The table lists the surface energy, electron affinity and minimum direct gap of 11 films with (11-20) faces, calculated with PBEsol in VASP 6.6.1.

```
crystal	crystal structure	film	surface energy (J/m²)	electron affinity (eV)	minimum direct gap (eV)
Ba2Ag2BiP(11-20)	P-6m2	4.7 Å	0.62	2.790	0.768
KBrF6(11-20)	R-3	7.6 Å	0.04	4.729	3.904
MgZnSe2(11-20)	R3m	8.2 Å	0.43	3.718	2.263
AlGaIn2N4(11-20)	R3m	5.0 Å	1.61	4.522	0.533
MgZn3O4(11-20)	P3m1	6.5 Å	1.14	4.150	1.785
NaAgBrCl(11-20)	R3m	4.1 Å	0.22	3.142	2.695
Zn4Se3S(11-20)	R3m	9.8 Å	0.42	3.811	1.921
AlInCu2O4(11-20)	R-3m	4.6 Å	1.05	4.240	0.408
GaInS3(11-20)	R3c	9.5 Å	0.44	5.420	1.035
BaAg2S2(11-20)	P-3m1	8.6 Å	0.48	2.972	1.074
Ca4Sb2Se(11-20)	P-6m2	12.4 Å	0.57	2.772	0.893
```

The surface energy and the minimum direct gap tend to move in opposite directions: a higher surface energy usually goes with a smaller minimum direct gap. MgZn3O4(11-20) departs from this pattern relative to Ca4Sb2Se(11-20). Its surface energy is higher, 1.14 J/m² against 0.57 J/m², while its minimum direct gap is larger, 1.785 eV against 0.893 eV. At 1.61 J/m², the surface energy of AlGaIn2N4(11-20) is the highest in the table. The lowest is that of KBrF6(11-20), at 0.04 J/m².